**Computed minimum direct gap, effective hole mass and mean nearest-neighbour distance for a set of crystals that contain sulfur**

Calculations with LDA in VASP gave the minimum direct gap, effective hole mass and mean nearest-neighbour distance of 14 crystals that contain sulfur, which the table reports.

```
crystal,structure,minimum direct gap (eV),hole mass (mₑ),mean nearest-neighbour distance (Å)
Sc2ZnSe2S2,Cmm2,1.902,1.138,2.3784
Li2SnBiAsS6,P3,1.283,1.089,2.5132
MgZn4PbS6,R3m,1.160,0.526,2.3515
ZnPb2SeS2,Cm,0.984,0.413,2.4819
Cd6Te3SeS2,Cm,0.393,0.152,2.5941
GaIn3Se3S,P3m1,0.409,0.140,2.5501
MoS2,P6_3/mmc,1.764,0.719,2.3828
Mg3TeS2,P3m1,1.203,0.423,2.4757
ZrSnPb2S2O4,I4/m,0.995,0.170,2.3007
Al4Se3S,P3m1,2.094,0.418,2.4026
Li7TaS6,R3,1.174,0.438,2.3525
Lu2ScGaS6,P-6m2,0.606,0.274,2.4680
Al2Cu2Se3S,C2,1.210,0.366,2.2971
Sn3Se2S4,P3m1,1.043,0.551,2.6003
```

Of all entries, Sc2ZnSe2S2 has the largest effective hole mass (1.138 mₑ) and GaIn3Se3S the smallest effective hole mass (0.140 mₑ). In most cases, a larger minimum direct gap goes with a larger effective hole mass. Compared with Sn3Se2S4, Al4Se3S has a larger minimum direct gap (2.094 eV against 1.043 eV) but an effective hole mass that is smaller (0.418 mₑ against 0.551 mₑ). This pair runs against the tendency.

Some of these crystals exist only on paper. Calculations like these do not show which of them can be made.